# Crystals that contain sulfur, calculated longitudinal speed of sound, Young's modulus, isotopically pure lattice thermal conductivity at 300 K and Debye temperature

Calculated longitudinal speed of sound, Young's modulus, isotopically pure lattice thermal conductivity at 300 K and Debye temperature of 8 crystals that contain sulfur (PBEsol, VASP).

```
crystal     structure  longitudinal speed of sound (km/s)  Young's modulus (GPa)  lattice thermal conductivity at 300 K, single isotopes (W/(m K))  elastic Debye temperature (K)
ZnBeS2         Pmc2_1                                6.55                 117.72                                                              25.5                            474
Mg2SeS           R-3m                                6.23                 119.90                                                               5.7                            462
MgZnCdS3         P3m1                                4.97                  56.40                                                               9.1                            282
SiS2            I-42d                                4.74                  46.97                                                              10.4                            339
In2CdS4        spinel                                4.60                  62.34                                                               5.4                            256
MgCd2S3          Imm2                                4.59                  48.32                                                               9.6                            245
Zn2Cd2TeS3       P3m1                                4.10                  52.54                                                               1.9                            229
Ba3SeS2         P-3m1                                4.07                  62.81                                                               4.1                            238
```

In most cases a crystal with a higher longitudinal speed of sound also has a higher Debye temperature. The trend does not hold for MgZnCdS3 and SiS2. MgZnCdS3 has the higher longitudinal speed of sound, 4.97 km/s against 4.74 km/s, but its Debye temperature is lower, 282 K against 339 K.